Using the unnamed code and the r2SCAN method, we computed the mean nearest-neighbour distance and phonon-limited resistivity at 300 K for 17 crystals that contain tantalum, and the table gathers them in one place.

| crystal | structure | mean nearest-neighbour distance (Å) | resistivity from phonons at 300 K (μΩ cm) |
|---|---|---|---|
| TaW2 | P-3m1 | 2.77 | 4 |
| TaW2Mo | Heusler | 2.76 | 5 |
| Ta3Mo2 | R-3m | 2.75 | 13 |
| Ta3Pd2 | I4/mmm | 2.74 | 20 |
| Zr2TaGe6 | C222 | 2.72 | 21 |
| TiTaSi | P-62m | 2.57 | 94 |
| TaSi2 | Cmcm | 2.51 | 33 |
| TaNi6Si4 | P-6m2 | 2.28 | 42 |
| ZrTaC2 | P-6m2 | 2.27 | 60 |
| ZrTa2C3 | P-3m1 | 2.25 | 21 |
| TaNbC2 | R-3m | 2.23 | 24 |
| TaW2C3 | P-6m2 | 2.20 | 28 |
| TiTa2NbN4 | Pmm2 | 2.20 | 34 |
| Ta2C | CdI2 type | 2.19 | 14 |
| Ba2TiTaO6 | Fm-3m | 2.19 | 17 |
| TaNb2MoC2 | P3m1 | 2.17 | 22 |
| TaWC | P3m1 | 2.14 | 12 |

Of all the crystals in the table, TiTaSi has the highest phonon-limited resistivity at 300 K, at 94 μΩ cm, and TaW2 has the lowest, at 4 μΩ cm. Knowing the phonon-limited resistivity at 300 K of a crystal here tells us little about its mean nearest-neighbour distance. If we separate the 3 crystals that contain silicon from the rest, the mean phonon-limited resistivity at 300 K comes to 56 μΩ cm for that group and 21 μΩ cm for the others.